The table below collects the lattice parameter c and mean nearest-neighbour distance for 10 crystals with the rutile structure, computed with AM05 in SIESTA 5.4.2.

```
crystal  c (Å)  mean nearest-neighbour distance (Å)
WO2      2.678                                 1.97
FeF2     2.902                                 2.03
TiO2     2.948                                 1.95
MgH2     3.050                                 1.94
HfO2     3.206                                 2.08
ZrO2     3.250                                 2.10
SnO2     3.262                                 2.09
FeCl2    3.519                                 2.41
FeBr2    3.733                                 2.55
CaBr2    4.384                                 2.89
```

Of all the crystals here, CaBr2 gives the largest mean nearest-neighbour distance, 2.89 Å, and MgH2 the smallest mean nearest-neighbour distance, 1.94 Å. Broadly, crystals with a larger mean nearest-neighbour distance also have a larger lattice parameter c, though not every pair follows this.

One exception is WO2 against MgH2: WO2 has the larger mean nearest-neighbour distance (1.97 Å against 1.94 Å), yet its lattice parameter c is smaller, 2.678 Å against 3.050 Å. Look at this series, where one element moves down its group and nothing else changes: TiO2 1.95 Å, ZrO2 2.10 Å, HfO2 2.08 Å. The mean nearest-neighbour distance goes up at some steps and down at others.